**Minimum optical phonon frequency and elastic constant C33 for crystals that contain tantalum**

The table lists the minimum optical phonon frequency and elastic constant C33 of 8 crystals that contain tantalum, calculated with PET-OMat-S in UPET. The mean atomic mass is taken from the formula, not from any calculation.

| crystal | mean atomic mass (u) | min. optical phonon at Γ (cm⁻¹) | C33 (GPa) |
|---|---|---|---|
| TiTa2N3 (P-6) | 75.30 | 155 | 581.55 |
| Zr2TaP3 (I4/mmm) | 76.05 | 14 | 348.87 |
| TiTa3Co8 (P3m1) | 88.52 | 45 | 344.80 |
| Hf2Ta3N5 (R-3m) | 96.99 | 73 | 338.37 |
| Ta3NbC2N2 (P3m1) | 85.97 | 41 | 324.97 |
| HfTaSi (P3_212) | 129.17 | 59 | 300.19 |
| TaCu (NiAs type) | 122.25 | 108 | 236.30 |
| Sc3Ta3Cd2 (P-4m2) | 112.82 | 80 | 122.44 |

Of these crystals, TiTa2N3 has the highest elastic constant C33, at 581.55 GPa, and Sc3Ta3Cd2 the lowest elastic constant C33, at 122.44 GPa. Elastic constant C33 and mean atomic mass tend to run opposite ways: a higher elastic constant C33 mostly means a lower mean atomic mass.

The tendency fails for HfTaSi compared with Sc3Ta3Cd2: elastic constant C33 300.19 GPa against 122.44 GPa, yet mean atomic mass 129.17 u against 112.82 u, so its mean atomic mass is higher despite its higher elastic constant C33. The 3 crystals that contain nitrogen have a mean elastic constant C33 of 414.96 GPa, the others one of 270.52 GPa.